# Transverse speed of sound, maximum zone-centre phonon frequency without LO shift and longitudinal speed of sound for a set of crystals of space group Amm2

For 12 crystals of space group Amm2, the table gives transverse speed of sound, maximum zone-centre phonon frequency without LO shift and longitudinal speed of sound as calculated with PET-OMat-S in UPET.

```
crystal      transverse speed of sound (km/s)  max. phonon at Γ, no LO shift (cm⁻¹)  longitudinal speed of sound (km/s)
Mg6AgSb                                   1.7                                258.53                                 3.8
Gd2SiGe                                   2.3                                245.10                                 4.0
NiCu5Sn2                                  2.2                                222.68                                 4.3
Fe4Co2NiPt                                2.2                                271.69                                 4.9
Co3Pd2RuSi3                               3.0                                404.56                                 6.0
Al8As5P3                                  3.6                                414.67                                 6.4
Ti3WSi8                                   3.9                                437.50                                 6.8
TiCrH                                     3.6                               1711.03                                 6.9
Al4AsP3                                   4.1                                417.93                                 7.2
Ti3Ta2VN6                                 4.0                                693.72                                 7.3
Ti6BC3                                    5.2                                702.29                                 8.5
Nb2VCN2                                   5.3                                631.22                                 8.9
```

The longitudinal speed of sound mostly rises with the transverse speed of sound: a higher transverse speed of sound tends to mean a higher longitudinal speed of sound. Compare Gd2SiGe with Fe4Co2NiPt: transverse speed of sound 2.3 km/s against 2.2 km/s, longitudinal speed of sound 4.0 km/s against 4.9 km/s. The transverse speed of sound of Gd2SiGe is higher, and still its longitudinal speed of sound is lower. For the 4 crystals that contain titanium, the mean longitudinal speed of sound is 7.4 km/s. For the rest it is 5.7 km/s.